Progress table: mean nearest-neighbour distance, density and density of states near the Fermi level of crystals of space group P-3m1

In this round I calculated mean nearest-neighbour distance, density and density of states near the Fermi level for 12 crystals of space group P-3m1 using VASP 6.6.1 with PBEsol, and I list the values here.

```
crystal    mean nearest-neighbour distance (Å)  density (g/cm³)  DOS within 0.2 eV of the Fermi level (states/eV per atom)
AlIn2As3                                 2.727             6.31                                                        0.5
BaSi2                                    2.702             4.35                                                        0.4
CuPd3Sn4                                 2.686             9.22                                                        0.4
CrPtTe4                                  2.684             8.52                                                        0.3
Sr2VSnS6                                 2.580             4.04                                                        0.4
Ti2Ni                                    2.564             5.96                                                        1.1
NiCu2Ag                                  2.508             9.71                                                        0.5
CoPt2Si6                                 2.361             7.75                                                        0.2
Ta2Co3Si4                                2.325             8.56                                                        0.5
NbAlWC                                   2.295             9.59                                                        0.4
ZrW2C3                                   2.195            12.52                                                        0.4
Li2CrO2                                  1.985             3.65                                                        0.9
```

I see no clear relation between mean nearest-neighbour distance and density in this table. The mean nearest-neighbour distance of BaSi2, 2.702 Å, is close to that of CrPtTe4, 2.684 Å. The density is not, since I get 4.35 g/cm³ and 8.52 g/cm³.